# Crystals that contain lead: band gap and formation energy

This table covers 19 crystals that contain lead. The columns give band gap and formation energy, calculated with r2SCAN in GPAW 26.7.0. Unlike the other values, the mean atomic mass is fixed by the formula.

| crystal | band gap (eV) | mean atomic mass (u) | formation energy (eV/atom) |
|---|---|---|---|
| Pb7C (Amm2) | 0.0 | 182.8 | 0.467 |
| Si7PbC8 (P3m1) | 0.4 | 31.2 | 0.011 |
| HfPbSb2S2 (P4mm) | 0.0 | 115.6 | −0.626 |
| SrZrSnPbO6 (F-43m) | 3.8 | 60.1 | −2.586 |
| MoPbS4 (Cmmm) | 0.0 | 71.9 | −0.270 |
| Ti3SnPb2O9 (P4/mmm) | 1.6 | 54.7 | −2.441 |
| NbPb2SbO6 (Pmm2) | 0.8 | 72.5 | −1.755 |
| Mn3Pb (P4mm) | 0.0 | 93.0 | 0.141 |
| Ba2ZrPbO6 (P4/mmm) | 1.9 | 66.9 | −2.762 |
| ZrTiPb2O6 (Pmm2) | 2.7 | 64.9 | −2.615 |
| LuTaPb2O6 (P4/mmm) | 1.5 | 86.6 | −2.440 |
| PbF2 (Pnma) | 4.7 | 81.7 | −2.543 |
| Na2CdPb (F-43m) | 0.0 | 91.4 | −0.240 |
| GePb3C2 (P3m1) | 0.0 | 119.7 | 1.102 |
| LaAgPbTeO6 (F-43m) | 0.9 | 67.8 | −1.563 |
| ZnPbSeS (P3m1) | 0.8 | 95.9 | −0.645 |
| Ti4Pb2ClO9F (Cm) | 2.6 | 47.3 | −2.802 |
| SiSnPb2P4 (I-4) | 0.2 | 85.6 | 0.017 |
| Pb7Te3Se3S (Cm) | 0.8 | 150.2 | −0.577 |

3 crystals contain zirconium. Their mean band gap is 2.8 eV. For the others it is 0.9 eV. Where the formation energy is higher, the band gap is mostly smaller. Si7PbC8 and HfPbSb2S2 break the trend. The formation energy is higher for Si7PbC8 (0.011 eV/atom) than for HfPbSb2S2 (−0.626 eV/atom). The band gap is larger for Si7PbC8 (0.4 eV) than for HfPbSb2S2 (0.0 eV). PbF2 and Ba2ZrPbO6 likewise do not follow the tendency. For PbF2, the formation energy is −2.543 eV/atom. For Ba2ZrPbO6, it is −2.762 eV/atom. The band gap is 4.7 eV for PbF2 and 1.9 eV for Ba2ZrPbO6. So PbF2 has the higher formation energy, but its band gap is larger. Limitation: the calculations do not establish that each crystal can be made. Some are purely hypothetical.